Calculated values of change in volume per atom and distance to the site's neighbours, point defects in crystals that contain indium

Values of change in volume per atom and distance to the site's neighbours were calculated for 7 point defects in crystals that contain indium using PBE+D3(BJ) in VASP 6.6.1 and are tabulated here.

```
crystal      crystal structure                      defect  change in volume (%)  mean distance to neighbours (Å)
GaInSe2                   P3m1                    8.33% Sn                 1.106                           2.7407
InSbTe3                    R3m                    16.7% Br                 2.042                           3.0383
GaInS2                   P-6m2                    6.25% Br                 2.320                           2.8554
GaInSeS                    R3m  Hg-doped, cell of 28 atoms                −1.323                           2.6679
Ga2In2Se3S                P3m1                    8.33% As                −0.662                           2.4395
ZnIn2S4                    R3m                    12.5% Sn                 0.745                           2.7070
Ga3InTe2Se2               P3m1  Cl-doped, cell of 32 atoms                −0.071                           2.5985
```

Of the crystals in the table, GaInS2 with 6.25% Br has the largest change in volume per atom, at 2.320 %, and Hg-doped GaInSeS has the smallest change in volume per atom, at −1.323 %. Ranked by change in volume per atom, the crystals largely follow the same ranking in distance to the site's neighbours, but the match is not exact. GaInS2 with 6.25% Br is an exception to this: its change in volume per atom is larger than that of InSbTe3 with 16.7% Br (2.320 % against 2.042 %), yet its distance to the site's neighbours is smaller (2.8554 Å against 3.0383 Å). Of the crystals listed, 4 contain selenium. Their mean change in volume per atom is −0.237 %, while the others average 1.702 %.